Films with (110) faces: ionisation energy, electron affinity, surface energy and minimum direct gap

The table below lists the ionisation energy, electron affinity, surface energy and minimum direct gap of 8 films with (110) faces, calculated with r2SCAN in the unnamed plane-wave code.

```json
[
  {"crystal": "In2AsP(110)", "crystal structure": "I-42d", "film": "12.9 Å", "ionisation energy (eV)": 5.249, "electron affinity (eV)": 4.101, "surface energy (J/m²)": 0.647, "minimum direct gap (eV)": 1.15},
  {"crystal": "LaH3(110)", "crystal structure": "Fm-3m", "film": "11.7 Å", "ionisation energy (eV)": 2.865, "electron affinity (eV)": 1.643, "surface energy (J/m²)": 0.762, "minimum direct gap (eV)": 1.23},
  {"crystal": "Ba4P2O(110)", "crystal structure": "Cmce", "film": "9.7 Å", "ionisation energy (eV)": 2.522, "electron affinity (eV)": 1.315, "surface energy (J/m²)": 0.602, "minimum direct gap (eV)": 1.24},
  {"crystal": "BeSe(110)", "crystal structure": "zinc blende", "film": "14.6 Å", "ionisation energy (eV)": 6.220, "electron affinity (eV)": 3.341, "surface energy (J/m²)": 0.567, "minimum direct gap (eV)": 3.37},
  {"crystal": "LiH(110)", "crystal structure": "rock salt", "film": "8.5 Å", "ionisation energy (eV)": 4.636, "electron affinity (eV)": 0.829, "surface energy (J/m²)": 0.782, "minimum direct gap (eV)": 3.81},
  {"crystal": "HfO2(110)", "crystal structure": "P2_1/c", "film": "7.2 Å", "ionisation energy (eV)": 6.294, "electron affinity (eV)": 1.785, "surface energy (J/m²)": 1.537, "minimum direct gap (eV)": 4.53},
  {"crystal": "SrCl2(110)", "crystal structure": "fluorite", "film": "12.2 Å", "ionisation energy (eV)": 6.433, "electron affinity (eV)": 1.141, "surface energy (J/m²)": 0.333, "minimum direct gap (eV)": 5.29},
  {"crystal": "SrF2(110)", "crystal structure": "fluorite", "film": "4.1 Å", "ionisation energy (eV)": 7.399, "electron affinity (eV)": 0.747, "surface energy (J/m²)": 0.583, "minimum direct gap (eV)": 6.65}
]
```

A tendency can be observed for the ionisation energy to be higher in crystals whose minimum direct gap is larger, though not without exceptions. The tendency does not hold for Ba4P2O(110) and In2AsP(110). The minimum direct gap is 1.24 eV for Ba4P2O(110) and 1.15 eV for In2AsP(110), but the ionisation energy of Ba4P2O(110), 2.522 eV, is lower than the 5.249 eV of In2AsP(110).